# Table of electron affinity, minimum direct gap and ionisation energy for films that contain lead

Each row gives one of 13 films that contain lead, with the electron affinity, minimum direct gap and ionisation energy calculated with LDA in PySCF. All structures come from an earlier relaxation with PBEsol.

```
crystal,crystal structure,film,electron affinity (eV),minimum direct gap (eV),ionisation energy (eV)
Cd2SnPb2S5(11-20),R3m,8.0 Å,3.77,1.3,5.03
Sn2PbS3(11-20),P-3m1,8.2 Å,3.88,0.9,4.67
SnPbSeS(11-20),R3m,8.4 Å,3.90,1.0,4.74
GePbSeS(100),Pmn2_1,4.1 Å,4.04,1.3,5.09
PbSe(001),rock salt,18.3 Å,4.05,0.7,4.72
Pb2TeS(110),P4/mmm,12.6 Å,4.14,0.5,4.62
SnPb4Te4Se(11-20),R3m,9.1 Å,4.20,0.8,4.91
Pb2SeS(100),Pmn2_1,6.4 Å,4.23,1.0,4.73
SnPbTeSe(11-20),R3m,6.6 Å,4.35,0.6,4.68
SiGe2Pb(11-20),R3m,4.2 Å,4.46,0.6,4.85
Ge2SnPb(100),Pmn2_1,4.4 Å,4.53,0.4,4.87
PbTe(110),rock salt,11.4 Å,4.55,0.4,4.73
Hg2Pb3Te5(11-20),–,"11 Å, Hg at the surface",4.87,0.6,5.04
```

Crystals that contain sulfur, 6 in number, average 1.0 eV in minimum direct gap. The remaining ones average 0.6 eV. Crystals with a larger minimum direct gap tend to have a smaller electron affinity, though not in every case. Pb2SeS(100) runs against this: its minimum direct gap is larger than that of PbSe(001) (1.0 eV against 0.7 eV), yet its electron affinity is larger (4.23 eV against 4.05 eV).